**Computed net spin moment per atom, Fermi velocity and density of states near the Fermi level of crystals that contain oxygen**

This page collects 11 crystals that contain oxygen together with their net spin moment per atom, Fermi velocity and density of states near the Fermi level, which we calculated with PBE using FLEUR MaX-R8.1. Before these calculations, all structures were relaxed with PBEsol. The mean atomic mass is included for reference and is fixed by the formula, not by any calculation.

```
crystal	structure	net moment per atom (μB)	mean atomic mass (u)	mean Fermi velocity (×10⁵ m/s)	DOS within 0.2 eV of the Fermi level (states/eV per atom)
Fe2SeO	R-3m	1.58	51.7	2.3	0.87
CdCoO2	P-4m2	0.76	50.8	1.7	0.41
Fe2GeO	Cmmm	1.24	50.1	2.7	0.69
Cr2SeO	R-3m	1.87	49.7	3.0	0.64
FeAgO2	R-3m	0.26	48.9	1.1	0.84
ZnCuO2	P-4m2	0.00	40.2	1.6	0.91
ZnCoO2	R-3m	0.75	39.1	1.4	0.64
CoO	P4_2/mmc	0.21	37.5	1.7	1.06
NiO	rock salt	0.80	37.3	3.4	0.63
NiO	zinc blende	0.91	37.3	2.5	0.90
MnO	P4_2/mmc	1.60	35.5	2.6	0.50
```

As a rule of thumb for this table, a higher Fermi velocity goes along with a larger net spin moment per atom, though not in every case. NiO (rock salt) and Fe2SeO break the pattern: NiO (rock salt) has the higher Fermi velocity of the two (3.4 ×10⁵ m/s versus 2.3 ×10⁵ m/s), and still its net spin moment per atom (0.80 μB) is smaller than that of Fe2SeO (1.58 μB). Looking at the net spin moment per atom, the values span from 0.00 μB for ZnCuO2 to 1.87 μB for Cr2SeO.